### Calculated outward shift of the neighbours and maximum shift of a host atom of point defects in crystals that contain titanium

For 16 point defects in crystals that contain titanium I ran GFN1-xTB calculations in tblite. The table shows the resulting outward shift of the neighbours and maximum shift of a host atom.

| crystal | crystal structure | defect | mean outward shift of neighbours (Å) | max. shift of a host atom (Å) |
|---|---|---|---|---|
| HfTi3CN3 | R3m | Hf vacancy, +4.5% biaxial strain in the (0001) plane, cell of 31 atoms | 0.1 | 0.16 |
| Ti5CN4 | R-3m | N vacancy (site 1 of 2), cell of 39 atoms | 0.0 | 0.06 |
| TiSe2 | – | Ti vacancy, sheet, cell of 35 atoms | -0.3 | 0.51 |
| Ti4C3 | C2/m | C vacancy (5-fold site), +3% biaxial strain in the (10-10) plane, cell of 27 atoms | -0.1 | 0.60 |
| TiMoSe2S2 | P-6m2 | Se-on-S antisite, cell of 24 atoms | 0.1 | 0.06 |
| Ti4CN | Cmmm | N vacancy, cell of 23 atoms | 0.0 | 0.11 |
| Ti | fcc | Ti vacancy, cell of 26 atoms | 0.0 | 0.01 |
| TiSi3C4 | Pmm2 | Ti vacancy, cell of 31 atoms | -0.2 | 0.77 |
| TiSeS | – | Se-on-S antisite, sheet, cell of 36 atoms | 0.0 | 0.04 |
| Ti7WC4 | R3m | C vacancy (next to 5 Ti and 1 W), cell of 23 atoms | 0.0 | 0.06 |
| Ti2N | P4_2/mnm | N vacancy, cell of 23 atoms | 0.0 | 0.11 |
| Ti2O | CdI2 type | O vacancy, cell of 26 atoms | -0.1 | 0.09 |
| HfTi3C2N2 | Pmmm | Ti vacancy (next to 2 C and 4 N), cell of 31 atoms | 0.1 | 0.25 |
| Ti4C3N | R-3m | N-on-C antisite (site 1 of 2), cell of 32 atoms | 0.0 | 0.03 |
| Ti8N5 | P-4m2 | Ti vacancy (site 3 of 4), cell of 25 atoms | 0.1 | 0.22 |
| TiSi4C5 | P3m1 | Si vacancy (site 1 of 4), cell of 39 atoms | 0.3 | 1.15 |

I get the largest maximum shift of a host atom for the Si vacancy in TiSi4C5, 1.15 Å, and the smallest maximum shift of a host atom for the Ti vacancy in Ti, 0.01 Å. For these entries the maximum shift of a host atom and the outward shift of the neighbours look unrelated, at least without a clear trend one way or the other.